The values of degree of spin polarisation near the Fermi level, density of states near the Fermi level and net spin moment per atom in this table are calculated, not measured. They come from r2SCAN runs in VASP 6.6.1 for 17 crystals that contain iron. The geometries used here come from an earlier relaxation with PBEsol. Unlike the other columns, the mean atomic mass follows directly from the formula.

```json
[
  {"crystal": "La2AlFeO6", "structure": "P4/mmm", "degree of spin polarisation (%)": 53, "DOS within 0.2 eV of the Fermi level (states/eV per atom)": 0.232, "net moment per atom (μB)": 0.231, "mean atomic mass (u)": 45.66},
  {"crystal": "Zn2FeW", "structure": "P4/mmm", "degree of spin polarisation (%)": 21, "DOS within 0.2 eV of the Fermi level (states/eV per atom)": 0.407, "net moment per atom (μB)": 0.713, "mean atomic mass (u)": 92.61},
  {"crystal": "KFe2BiAs", "structure": "I4mm", "degree of spin polarisation (%)": 3, "DOS within 0.2 eV of the Fermi level (states/eV per atom)": 0.490, "net moment per atom (μB)": 0.839, "mean atomic mass (u)": 86.94},
  {"crystal": "FeNi3Pt4", "structure": "P4mm", "degree of spin polarisation (%)": 61, "DOS within 0.2 eV of the Fermi level (states/eV per atom)": 0.904, "net moment per atom (μB)": 0.875, "mean atomic mass (u)": 126.53},
  {"crystal": "NbFe", "structure": "Cmmm", "degree of spin polarisation (%)": 16, "DOS within 0.2 eV of the Fermi level (states/eV per atom)": 0.675, "net moment per atom (μB)": 0.925, "mean atomic mass (u)": 74.38},
  {"crystal": "MnFe3B4", "structure": "Pm", "degree of spin polarisation (%)": 24, "DOS within 0.2 eV of the Fermi level (states/eV per atom)": 0.541, "net moment per atom (μB)": 0.937, "mean atomic mass (u)": 33.21},
  {"crystal": "FeNi3Pd2", "structure": "P4mm", "degree of spin polarisation (%)": 72, "DOS within 0.2 eV of the Fermi level (states/eV per atom)": 1.091, "net moment per atom (μB)": 0.983, "mean atomic mass (u)": 74.13},
  {"crystal": "FeNi3", "structure": "I4/mmm", "degree of spin polarisation (%)": 68, "DOS within 0.2 eV of the Fermi level (states/eV per atom)": 0.858, "net moment per atom (μB)": 1.244, "mean atomic mass (u)": 57.98},
  {"crystal": "Fe2Ni5", "structure": "C2/m", "degree of spin polarisation (%)": 69, "DOS within 0.2 eV of the Fermi level (states/eV per atom)": 0.885, "net moment per atom (μB)": 1.299, "mean atomic mass (u)": 57.88},
  {"crystal": "FeCo6Sb", "structure": "P4/mmm", "degree of spin polarisation (%)": 60, "DOS within 0.2 eV of the Fermi level (states/eV per atom)": 0.767, "net moment per atom (μB)": 1.461, "mean atomic mass (u)": 66.40},
  {"crystal": "Fe2Co3Ni3", "structure": "P-4m2", "degree of spin polarisation (%)": 60, "DOS within 0.2 eV of the Fermi level (states/eV per atom)": 0.624, "net moment per atom (μB)": 1.599, "mean atomic mass (u)": 58.07},
  {"crystal": "SmFeNiSn2", "structure": "I-4m2", "degree of spin polarisation (%)": 37, "DOS within 0.2 eV of the Fermi level (states/eV per atom)": 1.284, "net moment per atom (μB)": 1.662, "mean atomic mass (u)": 100.46},
  {"crystal": "FeNi", "structure": "P4/nmm", "degree of spin polarisation (%)": 66, "DOS within 0.2 eV of the Fermi level (states/eV per atom)": 0.790, "net moment per atom (μB)": 1.683, "mean atomic mass (u)": 57.27},
  {"crystal": "Fe5Ni3Pt2", "structure": "P4/mmm", "degree of spin polarisation (%)": 54, "DOS within 0.2 eV of the Fermi level (states/eV per atom)": 0.635, "net moment per atom (μB)": 1.736, "mean atomic mass (u)": 84.55},
  {"crystal": "FeCoNi", "structure": "P3m1", "degree of spin polarisation (%)": 73, "DOS within 0.2 eV of the Fermi level (states/eV per atom)": 0.972, "net moment per atom (μB)": 1.746, "mean atomic mass (u)": 57.82},
  {"crystal": "Fe3Pt", "structure": "P4/mmm", "degree of spin polarisation (%)": 64, "DOS within 0.2 eV of the Fermi level (states/eV per atom)": 0.677, "net moment per atom (μB)": 2.283, "mean atomic mass (u)": 90.65},
  {"crystal": "Fe2Co", "structure": "I4/mmm", "degree of spin polarisation (%)": 72, "DOS within 0.2 eV of the Fermi level (states/eV per atom)": 0.884, "net moment per atom (μB)": 2.327, "mean atomic mass (u)": 56.87}
]
```

Of all entries, SmFeNiSn2 shows the highest density of states near the Fermi level (1.284 states/eV per atom). The lowest density of states near the Fermi level belongs to La2AlFeO6 (0.232 states/eV per atom). Sorting by density of states near the Fermi level roughly sorts by degree of spin polarisation near the Fermi level in the same direction. The match is not exact. SmFeNiSn2 and FeNi do not fit the tendency. The density of states near the Fermi level is 1.284 states/eV per atom for SmFeNiSn2 and 0.790 states/eV per atom for FeNi. The degree of spin polarisation near the Fermi level is 37 % for SmFeNiSn2 and 66 % for FeNi, so the degree of spin polarisation near the Fermi level of SmFeNiSn2 is lower. NbFe and Fe3Pt have nearly the same density of states near the Fermi level, at 0.675 states/eV per atom and 0.677 states/eV per atom. Their degree of spin polarisation near the Fermi level differs clearly, at 16 % and 64 %.